**Table of effective electron mass and band gap for crystals of space group Immm**

The 8 crystals of space group Immm in the table are listed with their effective electron mass and band gap. These were obtained from calculations with PBE in CP2K. The crystal structures had been relaxed with PBEsol beforehand. Mean atomic masses are obtained from the formulas, independently of any calculation.

| crystal | mean atomic mass (u) | electron mass (mₑ) | band gap (eV) |
|---|---|---|---|
| MgZnCd2F8 | 38.9 | 0.461 | 3.47 |
| Si3SnO8 | 27.6 | 0.339 | 3.44 |
| Na3Ag2Cl5 | 46.2 | 0.360 | 1.95 |
| Hf2TiSnO8 | 54.3 | 0.755 | 1.92 |
| Hf2GeO6 | 58.4 | 0.508 | 0.92 |
| Si6GeSnO16 | 25.7 | 0.380 | 3.47 |
| SiGe3O8 | 31.2 | 0.279 | 2.26 |
| CsO | 74.5 | 0.498 | 1.75 |

The mean atomic mass and the effective electron mass tend to rise together. SiGe3O8 and Si6GeSnO16 run against this tendency. SiGe3O8 has the higher mean atomic mass, 31.2 u against 25.7 u, but its effective electron mass, 0.279 mₑ, is smaller than the 0.380 mₑ of Si6GeSnO16. The same deviation also occurs for CsO and Hf2TiSnO8. With 74.5 u, CsO has the higher mean atomic mass of the two (Hf2TiSnO8: 54.3 u), yet its effective electron mass of 0.498 mₑ is smaller than the 0.755 mₑ of Hf2TiSnO8. Mean effective electron mass: 0.333 mₑ for the 3 crystals that contain silicon, 0.516 mₑ for the rest. PBE tends to give band gaps below the measured ones. The calculations leave open whether each of these crystals can be made. Some have so far only been described on paper.